With PBE in FLEUR MaX-R8.1, the minimum direct gaps were calculated for 16 crystals that contain germanium. The results are listed in the table. For the structures, an earlier relaxation with PBEsol was used. The mean atomic mass was not calculated here. It is given by the chemical formula alone.

```
crystal,structure,mean atomic mass (u),minimum direct gap (eV)
Ca3GeSe4,Pm-3m,63.6,0.8
ZnGeN2,R-3m,41.5,1.1
Mg2GeSnO6,R3,33.6,3.4
HfTi2GeO8,Pmmm,39.6,1.3
Ge2TeSe,R-3m,88.0,0.1
Ge2SnSe3,Cm,83.5,0.2
Si3GeC4,P3m1,25.6,3.3
SiGeO4,I4_1md,27.5,3.1
YNbGe2O8,I-4,37.9,3.0
Ge3SnO8,Immm,38.7,1.3
Si5GeC6,P3m1,23.8,3.1
RuGe,zinc blende,86.8,0.4
HfGeO4,P-4m2,52.5,1.2
Li8GeO6,R-3,14.9,4.3
SiGe3,R3m,61.5,0.4
ZnTl2GeSe4,I-42m,107.8,0.3
```

- At the top of the range in minimum direct gap stands Li8GeO6, with 4.3 eV. At the bottom stands Ge2TeSe, with 0.1 eV.
- In most cases, a larger minimum direct gap goes with a lower mean atomic mass. Exceptions may occur.
- One exception is Mg2GeSnO6 compared with Si5GeC6: Mg2GeSnO6 has the larger minimum direct gap of the two (3.4 eV against 3.1 eV), yet its mean atomic mass is higher (33.6 u against 23.8 u).